This page collects 7 point defects in crystals that contain silicon together with their change in volume per atom, distance to the site's neighbours and maximum gap near the Fermi level, which we calculated with PBE using SIESTA 5.4.2.

| crystal | crystal structure | defect | change in volume (%) | mean distance to neighbours (Å) | max. gap near the Fermi level (eV) |
|---|---|---|---|---|---|
| Sr2Si | Pnma | 12.5% P | -0.87 | 3.422 | 0.4 |
| SiC | P6_3mc | 3.12% B | 0.71 | 1.966 | 1.1 |
| TiSiO4 | Cmmm | 6.25% F | 0.85 | 2.086 | 1.3 |
| ScInSi2O7 | C2 | N-doped, cell of 33 atoms | 0.66 | 1.702 | 1.7 |
| Mg4SiGeO8 | P3m1 | Li-doped, cell of 28 atoms | 2.12 | 2.301 | 3.6 |
| Si3N4 | P6_3/m | O-doped, cell of 28 atoms | 1.09 | 1.835 | 4.0 |
| SiO2 | C2 | N-doped, cell of 24 atoms | 1.73 | 1.690 | 4.2 |

Looking at the maximum gap near the Fermi level, the values span from 0.4 eV for Sr2Si with 12.5% P to 4.2 eV for N-doped SiO2. On the whole, the change in volume per atom follows the maximum gap near the Fermi level: where the maximum gap near the Fermi level is larger, the change in volume per atom tends to be larger too. One exception to this is N-doped ScInSi2O7, which has a larger maximum gap near the Fermi level than SiC with 3.12% B (1.7 eV against 1.1 eV), yet its change in volume per atom of 0.66 % is smaller than the 0.71 % of SiC with 3.12% B.